**Table of distance to the site's neighbours and change in volume per atom: point defects in crystals that contain scandium**

Listed below are 9 point defects in crystals that contain scandium together with their distance to the site's neighbours and change in volume per atom. The values come from PBEsol calculations performed in the unnamed plane-wave code.

\begin{tabular}{lrrrr}
\hline
crystal & crystal structure & defect & mean distance to neighbours (Å) & change in volume (\%) \\
\hline
BaScIO2 & Cmcm & S-doped, cell of 30 atoms & 3.93 & -1.37 \\
ScIn3S6 & R3 & Sb-doped, cell of 30 atoms & 2.88 & 2.58 \\
ScRu & CsCl type & 6.25\% Zr & 2.73 & 0.35 \\
Sc2GeTe2Se2 & Imm2 & 10\% As & 2.67 & -0.11 \\
Y2ScInN4 & C2/m & Sn-doped, cell of 32 atoms & 2.29 & -0.52 \\
Sc8ZrN6 & R-3 & 5.56\% O & 2.25 & -0.19 \\
Sc2GaInN4 & P2\_1/m & Ti-doped, cell of 32 atoms & 2.14 & -0.20 \\
ScNbO4 & P2/c & Sn-doped, cell of 48 atoms & 2.07 & 0.73 \\
Sc7Cl10 & C2/m & O-doped, cell of 34 atoms & 1.98 & -1.08 \\
\hline
\end{tabular}

Within this table, knowing the change in volume per atom of a crystal gives little indication of its distance to the site's neighbours. Among the crystals listed, Sb-doped ScIn3S6 has the largest change in volume per atom, at 2.58 %, while S-doped BaScIO2 has the smallest, at -1.37 %.